### Calculated band gap and maximum zone-centre phonon frequency without LO shift of crystals that contain calcium

For this report I calculated the band gap and maximum zone-centre phonon frequency without LO shift of 8 crystals that contain calcium, using PBEsol in VASP, and the results are gathered in the table below.

```
crystal	band gap (eV)	max. phonon at Γ, no LO shift (cm⁻¹)
CaBi3 (Cu3Au type)	0.000	140.68
SrCa (P4/mmm)	0.000	142.63
Ca2AgPd2 (Immm)	0.000	220.68
Ca5Se4S (Immm)	1.887	264.38
CaRu2As2 (I4/mmm)	0.000	284.04
Ca2ScTaO6 (P4/mmm)	1.929	827.85
CaAs2C (R-3m)	0.538	1104.71
CaC2 (C2/m)	2.051	1884.49
```

Broadly speaking, the maximum zone-centre phonon frequency without LO shift and the band gap rise together, though there are some exceptions. CaRu2As2 and Ca5Se4S are a case where the tendency fails, since CaRu2As2 has the higher maximum zone-centre phonon frequency without LO shift (284.04 cm⁻¹ compared with 264.38 cm⁻¹) but a band gap that is smaller (0.000 eV compared with 1.887 eV).